The table gives the mean nearest-neighbour distance, energy above the bulk and density of states near the Fermi level of 8 sheets that contain nitrogen, all of which I computed at the PBE+D3(BJ) level using VASP.

| crystal | form | mean nearest-neighbour distance (Å) | energy above the bulk (J/m²) | DOS within 0.2 eV of the Fermi level (states/eV per atom) |
|---|---|---|---|---|
| InPN2 | 2 layers | 1.8095 | 0.387 | 0.22 |
| NbBrN | single layer | 2.2826 | 0.530 | 1.32 |
| HfPbPN | 2 layers | 2.4319 | 0.727 | 0.37 |
| MgSe3N | 2 layers | 2.0479 | 0.454 | 0.19 |
| NbWN2Cl2 | 2 layers | 2.1844 | 0.626 | 0.30 |
| NbWI2N2 | 2 layers | 2.3094 | 0.746 | 0.40 |
| NiBBiN | 2 layers | 1.8858 | 0.890 | 0.23 |
| TaIN | 2 layers | 2.3579 | 0.602 | 0.61 |

A larger mean nearest-neighbour distance mostly goes along with a higher density of states near the Fermi level in this set. An exception is found for HfPbPN and NbBrN: the mean nearest-neighbour distance of HfPbPN is larger (2.4319 Å against 2.2826 Å), yet its density of states near the Fermi level is lower (0.37 states/eV per atom against 1.32 states/eV per atom).